Results for crystals of space group P-6m2: c-axis thermal expansion coefficient at 300 K and product of resistivity and mean free path

For 7 crystals of space group P-6m2 I calculated the c-axis thermal expansion coefficient at 300 K and product of resistivity and mean free path with PBEsol, using VASP, and the following table sets out the results.

```json
[
  {"crystal": "ZrHfN2", "c-axis thermal expansion coefficient at 300 K (×10⁻⁶/K)": 6.53, "resistivity × mean free path (×10⁻¹⁶ Ω m²)": 13.34},
  {"crystal": "Al2CuAg", "c-axis thermal expansion coefficient at 300 K (×10⁻⁶/K)": 9.67, "resistivity × mean free path (×10⁻¹⁶ Ω m²)": 10.03},
  {"crystal": "VWN2", "c-axis thermal expansion coefficient at 300 K (×10⁻⁶/K)": 5.17, "resistivity × mean free path (×10⁻¹⁶ Ω m²)": 8.07},
  {"crystal": "NbVN2", "c-axis thermal expansion coefficient at 300 K (×10⁻⁶/K)": 3.74, "resistivity × mean free path (×10⁻¹⁶ Ω m²)": 18.11},
  {"crystal": "NiIrRu2", "c-axis thermal expansion coefficient at 300 K (×10⁻⁶/K)": 8.08, "resistivity × mean free path (×10⁻¹⁶ Ω m²)": 5.71},
  {"crystal": "TiMoN2", "c-axis thermal expansion coefficient at 300 K (×10⁻⁶/K)": 3.74, "resistivity × mean free path (×10⁻¹⁶ Ω m²)": 25.80},
  {"crystal": "TiWN2", "c-axis thermal expansion coefficient at 300 K (×10⁻⁶/K)": 3.78, "resistivity × mean free path (×10⁻¹⁶ Ω m²)": 34.48}
]
```

As a rough rule, the larger the c-axis thermal expansion coefficient at 300 K, the smaller the product of resistivity and mean free path, with some exceptions. I would point to TiWN2 and NbVN2 as a case that goes against this. Although TiWN2 has the larger c-axis thermal expansion coefficient at 300 K (3.78 ×10⁻⁶/K, compared with 3.74 ×10⁻⁶/K), its product of resistivity and mean free path (34.48 ×10⁻¹⁶ Ω m²) is larger than that of NbVN2 (18.11 ×10⁻¹⁶ Ω m²). The product of resistivity and mean free path ranges from 5.71 ×10⁻¹⁶ Ω m² for NiIrRu2 up to 34.48 ×10⁻¹⁶ Ω m² for TiWN2.